# Table of surface energy and mean nearest-neighbour distance for films with (10-11) faces

Below are 11 films with (10-11) faces with their surface energy and mean nearest-neighbour distance, each calculated with SevenNet-0 using SevenNet.

```
crystal          crystal structure    film  surface energy (J/m²)  mean nearest-neighbour distance (Å)
ZrB2(10-11)                 P6/mmm   8.6 Å                   2.25                               2.0044
Al2O3(10-11)                  R-3c   7.9 Å                   1.84                               1.7841
Rh(10-11)                      hcp   4.2 Å                   1.59                               2.5481
Ta2VN3(10-11)                P-62m   9.6 Å                   1.19                               1.9551
In2O3(10-11)                  R-3c   4.6 Å                   0.96                               2.0793
Al3Cu2(10-11)                P-3m1   8.8 Å                   0.81                               2.4714
Al4Cd(10-11)                  R-3m   5.0 Å                   0.58                               2.7915
CaMg2Sb2(10-11)              P-3m1  17.7 Å                   0.54                               2.9175
LaAl2Pb2(10-11)              P-3m1   7.3 Å                   0.36                               2.9876
CaZn2Sb2(10-11)              P-3m1   6.9 Å                   0.27                               2.7543
Bi(10-11)                     R-3m   7.4 Å                   0.17                               3.0653
```

Of all entries, Bi(10-11) has the largest mean nearest-neighbour distance (3.0653 Å) and Al2O3(10-11) the smallest mean nearest-neighbour distance (1.7841 Å). The surface energy and the mean nearest-neighbour distance mostly run in opposite directions: a higher surface energy usually comes with a smaller mean nearest-neighbour distance. Against the trend, the mean nearest-neighbour distance of Rh(10-11) is larger than that of In2O3(10-11), 2.5481 Å against 2.0793 Å, although its surface energy is higher, 1.59 J/m² against 0.96 J/m².